For this comparison I took 7 point defects in crystals that contain selenium and calculated their defect formation energy and density of states near the Fermi level with PBE+D3(BJ), using the unnamed plane-wave code.

```
crystal     crystal structure                                              defect  defect formation energy (eV)  DOS within 0.4 eV of the Fermi level (states/eV per atom)
TaMoSe2S2               P-6m2                        Ta vacancy, cell of 23 atoms                          5.68                                                        0.4
TaMoSe4                 P-6m2                 Se-on-Mo antisite, cell of 24 atoms                          4.43                                                        0.5
Bi3Se4                   R-3m                    N interstitial, cell of 29 atoms                          2.26                                                        0.3
NbWSe4                  P-6m2                   Se interstitial, cell of 55 atoms                          2.12                                                        0.3
NbPtSe3S                 P3m1                  Se-on-S antisite, cell of 24 atoms                          0.38                                                        0.4
NbSn2Se2S4               P3m1   S-on-Se antisite (next to 3 Nb), cell of 36 atoms                         −0.35                                                        0.3
TiMoTe2Se2               P3m1  Se-on-Te antisite (next to 3 Mo), cell of 24 atoms                         −0.55                                                        0.5
```

Knowing the defect formation energy of a crystal in this table does not help much in guessing its density of states near the Fermi level.

The defects carry no charge, and their energies refer to atoms exchanged with the pure elements.